The table lists distance to the site's neighbours and change in volume per atom for 7 magnesium-doped crystals, calculated with EAM in LAMMPS.

```
crystal  crystal structure                      defect  mean distance to neighbours (Å)  change in volume (%)
Al                     hcp  Mg-doped, cell of 48 atoms                           2.9138                 0.367
Ta                     bcc  Mg-doped, cell of 32 atoms                           2.9295                 0.646
TiTaMo6             P4/mmm  Mg-doped, cell of 32 atoms                           2.7967                 0.757
TiTaMo2            Heusler  Mg-doped, cell of 32 atoms                           2.8167                 0.655
Au                     fcc  Mg-doped, cell of 27 atoms                           2.9337                 0.558
Ag                     hcp  Mg-doped, cell of 36 atoms                           2.9342                 0.649
Ti                     hcp  Mg-doped, cell of 36 atoms                           2.9770                 0.778
```

Here the distance to the site's neighbours gives no clear indication of the change in volume per atom. The largest distance to the site's neighbours belongs to Mg-doped Ti, at 2.9770 Å, and the smallest distance to the site's neighbours to Mg-doped TiTaMo6, at 2.7967 Å. If the table is split, the 3 crystals that contain tantalum come to a mean distance to the site's neighbours of 2.8476 Å, the rest to 2.9397 Å.